# Maximum zone-centre phonon frequency without LO shift and minimum optical phonon frequency of crystals of three elements

The table below gives the maximum zone-centre phonon frequency without LO shift and minimum optical phonon frequency for 8 crystals of three elements. All numbers come from PET-OMat-S calculations run in UPET 0.3.1.

```json
[
  {"crystal": "TaNbSe5 (Amm2)", "max. phonon at Γ, no LO shift (cm⁻¹)": 238, "min. optical phonon at Γ (cm⁻¹)": -92.25},
  {"crystal": "Ag8SeS3 (Pm-3m)", "max. phonon at Γ, no LO shift (cm⁻¹)": 208, "min. optical phonon at Γ (cm⁻¹)": -46.73},
  {"crystal": "Cd4SnTe5 (R-3m)", "max. phonon at Γ, no LO shift (cm⁻¹)": 130, "min. optical phonon at Γ (cm⁻¹)": -34.68},
  {"crystal": "Zr2TiN3 (Immm)", "max. phonon at Γ, no LO shift (cm⁻¹)": 543, "min. optical phonon at Γ (cm⁻¹)": 151.64},
  {"crystal": "TaW3Si8 (Immm)", "max. phonon at Γ, no LO shift (cm⁻¹)": 411, "min. optical phonon at Γ (cm⁻¹)": 142.52},
  {"crystal": "NiPtGe (P6_3/mmc)", "max. phonon at Γ, no LO shift (cm⁻¹)": 240, "min. optical phonon at Γ (cm⁻¹)": 14.48},
  {"crystal": "HfTiO4 (Pc)", "max. phonon at Γ, no LO shift (cm⁻¹)": 758, "min. optical phonon at Γ (cm⁻¹)": 120.84},
  {"crystal": "Co2RhW (P4/mmm)", "max. phonon at Γ, no LO shift (cm⁻¹)": 237, "min. optical phonon at Γ (cm⁻¹)": 100.11}
]
```

The table spans values of the minimum optical phonon frequency from -92.25 cm⁻¹ to 151.64 cm⁻¹. The top value is found for Zr2TiN3. The bottom value is found for TaNbSe5. In most cases, a higher maximum zone-centre phonon frequency without LO shift goes with a higher minimum optical phonon frequency. The trend does not hold for TaNbSe5 and Cd4SnTe5. TaNbSe5 has a maximum zone-centre phonon frequency without LO shift of 238 cm⁻¹, while Cd4SnTe5 has 130 cm⁻¹. However, TaNbSe5 has a minimum optical phonon frequency of -92.25 cm⁻¹, which is lower than the -34.68 cm⁻¹ of Cd4SnTe5. In maximum zone-centre phonon frequency without LO shift, TaNbSe5 and NiPtGe are very close, at 238 cm⁻¹ and 240 cm⁻¹. In minimum optical phonon frequency, they are far apart, at -92.25 cm⁻¹ and 14.48 cm⁻¹.

A negative entry in this table should be read as an imaginary frequency. If a structure has an imaginary frequency, it is not stable in this form.